The table below holds 8 crystals that contain platinum. Its columns give the maximum atomic spin moment, Fermi velocity and degree of spin polarisation near the Fermi level. The values come from calculations with LDA in VASP 6.6.1. Note the difference in origin: the mean atomic mass is set by the formula, while the other values are calculated.

\begin{tabular}{lrrrrr}
\hline
crystal & structure & max. spin moment of an atom (μB) & mean Fermi velocity (×10⁵ m/s) & degree of spin polarisation (\%) & mean atomic mass (u) \\
\hline
NiAu2Pt & P-6m2 & 0.29 & 3.4 & 42 & 162 \\
Ni3Pt & Cu3Au type & 0.53 & 2.4 & 47 & 93 \\
CoPt & R-3m & 1.76 & 3.9 & 58 & 127 \\
Fe2CoPt & Pmmm & 1.98 & 2.1 & 40 & 91 \\
FeNi2Pt & Pmmm & 2.65 & 2.5 & 41 & 92 \\
FeCoNiPt & P2/m & 2.71 & 3.0 & 41 & 92 \\
MnAgPtGe & F-43m & 3.55 & 5.1 & 5 & 108 \\
MnAgPtPb & F-43m & 3.71 & 5.5 & 18 & 141 \\
\hline
\end{tabular}

A higher degree of spin polarisation near the Fermi level usually means a smaller maximum atomic spin moment in this table. The link is a tendency, not an exact one. Compare CoPt with NiAu2Pt. The degree of spin polarisation near the Fermi level of CoPt is higher, 58 % against 42 %. But the maximum atomic spin moment of CoPt is larger, 1.76 μB against 0.29 μB.

Among the crystals that contain nickel, 4 in all, the mean maximum atomic spin moment is 1.54 μB. Among the remaining ones it is 2.75 μB. The largest maximum atomic spin moment in the table is that of MnAgPtPb. The smallest is that of NiAu2Pt.